This section reports calculated formation energy, volume per atom, band gap and Young's modulus for 20 crystals of space group R-3m. All values were obtained with PBEsol as implemented in GPAW.

| crystal | formation energy (eV/atom) | volume per atom (Å³) | band gap (eV) | Young's modulus (GPa) |
|---|---|---|---|---|
| BaCaF4 | -3.846 | 16.389 | 6.430 | 68 |
| MgZnO2 | -2.067 | 9.538 | 2.578 | 221 |
| MgGeN2 | -0.497 | 9.472 | 2.368 | 378 |
| MgSnN2 | -0.416 | 11.182 | 1.950 | 303 |
| LaTlS2 | -1.503 | 27.993 | 1.797 | 59 |
| LaTlSe2 | -1.384 | 30.743 | 1.401 | 54 |
| RbBiTe2 | -0.590 | 37.661 | 1.021 | 38 |
| K4ZnAs2 | -0.419 | 35.301 | 0.776 | 21 |
| MgPbSe2 | -0.860 | 24.290 | 0.610 | 79 |
| MgZnSe2 | -0.815 | 19.287 | 0.302 | 95 |
| MgPbN2 | 0.124 | 12.302 | 0.264 | 235 |
| NaTlSe2 | -0.518 | 24.954 | 0.158 | 46 |
| BaPbH6 | 0.121 | 13.066 | 0.000 | 34 |
| MgHf2B6 | -0.703 | 9.733 | 0.000 | 482 |
| LuHf2B6 | -0.980 | 10.088 | 0.000 | 537 |
| BeAu | 0.030 | 13.373 | 0.000 | 79 |
| ZrAlC2 | -0.086 | 11.295 | 0.000 | 228 |
| PbSnS2 | -0.506 | 24.556 | 0.000 | 85 |
| Ta2WB6 | -0.516 | 8.943 | 0.000 | 466 |
| ScTaC2 | -0.760 | 11.443 | 0.000 | 440 |

Across the table, the Young's modulus tends to decrease as the volume per atom increases, though not in every case. One departure from the trend concerns PbSnS2 and BaPbH6. With a volume per atom of 24.556 Å³, PbSnS2 lies above BaPbH6 at 13.066 Å³, but its Young's modulus, 85 GPa, is higher than that of BaPbH6, 34 GPa. For ZrAlC2 and ScTaC2, the volume per atom values of 11.295 Å³ and 11.443 Å³ are nearly equal, whereas the Young's modulus values of 228 GPa and 440 GPa are not.